### Table of bulk modulus, shear modulus and density, crystals of space group Cm

The table below lists bulk modulus, shear modulus and density for 12 crystals of space group Cm. All values were calculated with PET-MAD-S 1.6 in UPET. Not every crystal here is known to be possible to make. Some exist only on paper. Calculations of this kind do not settle that.

```json
[
  {"crystal": "Mg4Te3S", "bulk modulus (GPa)": 39.07, "shear modulus (GPa)": 13, "density (g/cm³)": 3.473},
  {"crystal": "MgIn2As", "bulk modulus (GPa)": 42.99, "shear modulus (GPa)": 13, "density (g/cm³)": 5.478},
  {"crystal": "Zn3Hg3Te4Se2", "bulk modulus (GPa)": 44.97, "shear modulus (GPa)": 17, "density (g/cm³)": 6.794},
  {"crystal": "SiSnPb", "bulk modulus (GPa)": 46.50, "shear modulus (GPa)": 22, "density (g/cm³)": 6.162},
  {"crystal": "GaIn2As2P", "bulk modulus (GPa)": 60.91, "shear modulus (GPa)": 32, "density (g/cm³)": 5.200},
  {"crystal": "Al5Sb2P3", "bulk modulus (GPa)": 65.77, "shear modulus (GPa)": 38, "density (g/cm³)": 3.294},
  {"crystal": "Ga6SbAs3N2", "bulk modulus (GPa)": 84.27, "shear modulus (GPa)": 44, "density (g/cm³)": 5.693},
  {"crystal": "MgZnO2", "bulk modulus (GPa)": 131.94, "shear modulus (GPa)": 45, "density (g/cm³)": 4.283},
  {"crystal": "TaNb3AsP3", "bulk modulus (GPa)": 166.06, "shear modulus (GPa)": 97, "density (g/cm³)": 7.982},
  {"crystal": "Zr4HfC2N3", "bulk modulus (GPa)": 213.40, "shear modulus (GPa)": 156, "density (g/cm³)": 8.146},
  {"crystal": "Hf4TaNb2C7", "bulk modulus (GPa)": 244.97, "shear modulus (GPa)": 172, "density (g/cm³)": 11.676},
  {"crystal": "Zr2W3MoN6", "bulk modulus (GPa)": 282.72, "shear modulus (GPa)": 157, "density (g/cm³)": 11.711}
]
```

Zr2W3MoN6 has the highest density in the table, at 11.711 g/cm³. Al5Sb2P3 has the lowest, at 3.294 g/cm³. Crystals with a higher bulk modulus mostly have a higher density as well. The trend fails for MgZnO2 and Zn3Hg3Te4Se2. Of the two, MgZnO2 has the higher bulk modulus, at 131.94 GPa against 44.97 GPa. Yet its density of 4.283 g/cm³ is lower than the 6.794 g/cm³ of Zn3Hg3Te4Se2. For crystals that contain magnesium (3 of them), the average density is 4.411 g/cm³. For the others it is 7.406 g/cm³.